Calculated values of net spin moment per atom and formation energy are given below for 11 crystals that contain barium. All calculations used PBE and were run in VASP 6.6.1.

| crystal | net moment per atom (μB) | formation energy (eV/atom) |
|---|---|---|
| BaSrNi4 (Pnma) | 0.000 | 0.09 |
| Ba5Al8Fe (C2/m) | 0.000 | -0.13 |
| BaNiPd3C (Pnma) | 0.000 | -0.07 |
| BaIn4Ni (Pmma) | 0.000 | -0.30 |
| BaMnAs (P2_12_12_1) | 0.000 | -0.48 |
| Ba2TiTaO6 (P4/mmm) | 0.021 | -3.01 |
| Ba2CuSe3 (P-6) | 0.144 | -1.05 |
| BaSrV2S6 (P-6m2) | 0.149 | -1.31 |
| Ba2RuO4 (I4/mmm) | 0.212 | -2.02 |
| BaCaRu2O6 (Fm-3m) | 0.371 | -1.72 |
| BaMnS3 (P6_3/mmc) | 0.595 | -1.19 |

For the 3 entries that contain nickel, the mean net spin moment per atom is 0.000 μB. The remaining entries have a mean of 0.186 μB. There is a general tendency for the formation energy to be lower where the net spin moment per atom is larger. This does not hold for every pair. BaMnS3 has the larger net spin moment per atom (0.595 μB against 0.021 μB for Ba2TiTaO6), yet its formation energy is higher: -1.19 eV/atom against -3.01 eV/atom.